For this table we calculated the distance to the site's neighbours and change in volume per atom of 10 point defects in crystals that contain phosphorus, using PBEsol as implemented in Quantum ESPRESSO.

```
crystal      crystal structure                                                               defect  mean distance to neighbours (Å)  change in volume (%)
Al2Ga4P3N3                P3m1                                                              16.7% C                             2.03                   0.4
GaAlP2                      Cm                                                               25% Ni                             2.19                  -3.1
Ti6P5C                    P2/m                                                                20% O                             2.25                  -6.8
Al4As3P                   Pmm2  Ge-doped, −2.4% biaxial strain in the (001) plane, cell of 32 atoms                             2.42                   0.7
Al2GaInP4                 P3m1                                                               25% Si                             2.50                   2.7
GaIn2P3                   P3m1                                                             8.33% Ge                             2.57                   0.9
Al2GaInAs3P               Amm2                                           Hg-doped, cell of 32 atoms                             2.58                   1.0
ZnPdP4                      Pc                                           Au-doped, cell of 24 atoms                             2.58                   1.8
In5AsP4                    R3m                                                                25% S                             2.61                   3.0
AlGaIn3P5                  R3m                                           Sb-doped, cell of 40 atoms                             2.63                   1.6
```

There is a general trend in the table for the distance to the site's neighbours to be larger where the change in volume per atom is larger. One exception is Al2GaInP4 with 25% Si. Its change in volume per atom is larger than that of Hg-doped Al2GaInAs3P (2.7 % against 1.0 %), yet its distance to the site's neighbours is smaller (2.50 Å against 2.58 Å). The same happens with Al2Ga4P3N3 with 16.7% C and Ti6P5C with 20% O. Although Al2Ga4P3N3 with 16.7% C has a larger change in volume per atom than Ti6P5C with 20% O (0.4 % versus -6.8 %), its distance to the site's neighbours of 2.03 Å is smaller than that of Ti6P5C with 20% O, which is 2.25 Å. The change in volume per atom spans from -6.8 % for Ti6P5C with 20% O up to 3.0 % for In5AsP4 with 25% S.